This table gives calculated values of band gap, surface energy, electron affinity and ionisation energy for 13 films with (100) faces that contain sulfur. The calculations were done with PBE in VASP.

```json
[
  {"crystal": "Pb6SeS5(100)", "crystal structure": "C2/m", "film": "12.8 Å", "band gap (eV)": 1.10, "surface energy (J/m²)": 0.274, "electron affinity (eV)": 3.40, "ionisation energy (eV)": 4.505},
  {"crystal": "Zn4CdS5(100)", "crystal structure": "I-4m2", "film": "5.9 Å", "band gap (eV)": 2.01, "surface energy (J/m²)": 0.427, "electron affinity (eV)": 3.83, "ionisation energy (eV)": 5.839},
  {"crystal": "Ag2S(100)", "crystal structure": "Cmcm", "film": "6.9 Å", "band gap (eV)": 1.42, "surface energy (J/m²)": 0.259, "electron affinity (eV)": 3.87, "ionisation energy (eV)": 5.289},
  {"crystal": "NaBiSeS(100)", "crystal structure": "Pmn2_1", "film": "8.4 Å", "band gap (eV)": 0.63, "surface energy (J/m²)": 0.227, "electron affinity (eV)": 3.88, "ionisation energy (eV)": 4.509},
  {"crystal": "Zn2CdS3(100)", "crystal structure": "I-4m2", "film": "5.9 Å", "band gap (eV)": 1.97, "surface energy (J/m²)": 0.414, "electron affinity (eV)": 3.89, "ionisation energy (eV)": 5.864},
  {"crystal": "Ga2SeS2(100)", "crystal structure": "Imm2", "film": "7.5 Å", "band gap (eV)": 2.22, "surface energy (J/m²)": 0.275, "electron affinity (eV)": 3.93, "ionisation energy (eV)": 6.149},
  {"crystal": "TiS2(100)", "crystal structure": "Pca2_1", "film": "12.2 Å", "band gap (eV)": 0.70, "surface energy (J/m²)": 0.648, "electron affinity (eV)": 3.99, "ionisation energy (eV)": 4.692},
  {"crystal": "Cd3Te2S(100)", "crystal structure": "I-4m2", "film": "9.1 Å", "band gap (eV)": 1.16, "surface energy (J/m²)": 0.205, "electron affinity (eV)": 4.20, "ionisation energy (eV)": 5.356},
  {"crystal": "CuAsS(100)", "crystal structure": "Pnma", "film": "5.7 Å", "band gap (eV)": 0.19, "surface energy (J/m²)": 0.323, "electron affinity (eV)": 4.27, "ionisation energy (eV)": 4.466},
  {"crystal": "AlGaS3(100)", "crystal structure": "C2/m", "film": "7.6 Å", "band gap (eV)": 1.31, "surface energy (J/m²)": 0.141, "electron affinity (eV)": 4.70, "ionisation energy (eV)": 6.014},
  {"crystal": "CdSO4(100)", "crystal structure": "Pmn2_1", "film": "16.4 Å", "band gap (eV)": 2.76, "surface energy (J/m²)": 0.319, "electron affinity (eV)": 4.85, "ionisation energy (eV)": 7.609},
  {"crystal": "ZrHfS4(100)", "crystal structure": "I-4m2", "film": "5.1 Å", "band gap (eV)": 1.31, "surface energy (J/m²)": 0.214, "electron affinity (eV)": 4.95, "ionisation energy (eV)": 6.269},
  {"crystal": "La2SnS5(100)", "crystal structure": "Pbam", "film": "7.9 Å", "band gap (eV)": 0.95, "surface energy (J/m²)": 0.308, "electron affinity (eV)": 5.24, "ionisation energy (eV)": 6.196}
]
```

- The band gap ranges from 0.19 eV for CuAsS(100) up to 2.76 eV for CdSO4(100).
- The band gap and the ionisation energy tend to rise together in this table, although not without exception.
- Compared with La2SnS5(100), Ag2S(100) has the larger band gap (1.42 eV against 0.95 eV), yet its ionisation energy of 5.289 eV is lower than the 6.196 eV of La2SnS5(100).
- If we pick out the 4 crystals that contain cadmium, their average band gap is 1.97 eV. For the others, it is 1.09 eV.